Here you'll find 10 crystals that contain aluminium. For each, the volume per atom and formation energy were calculated with PBEsol in VASP.

| crystal | structure | volume per atom (Å³) | formation energy (eV/atom) |
|---|---|---|---|
| Al2O3 | R-3c | 8.56 | −3.15 |
| Sc4AlN5 | R-3m | 10.62 | −1.91 |
| Hf2AlC3 | P-3m1 | 11.47 | −0.43 |
| YSc2AlO6 | R-3 | 11.68 | −3.40 |
| ScAlGa2In2N6 | Cm | 12.95 | −0.71 |
| Al5Ni2 | C2/m | 13.78 | −0.33 |
| AlCuAg | I4mm | 14.13 | −0.13 |
| Al2TeSe | Ima2 | 24.23 | −0.29 |
| Sr2AlInSn2 | P6_3mc | 29.04 | −0.51 |
| Al2In3Sb4As | R3m | 31.11 | −0.09 |

In most cases, the crystals with a larger volume per atom also show a higher formation energy. YSc2AlO6 doesn't follow this tendency: its volume per atom is larger than that of Sc4AlN5 (11.68 Å³ against 10.62 Å³), yet its formation energy is lower (−3.40 eV/atom against −1.91 eV/atom).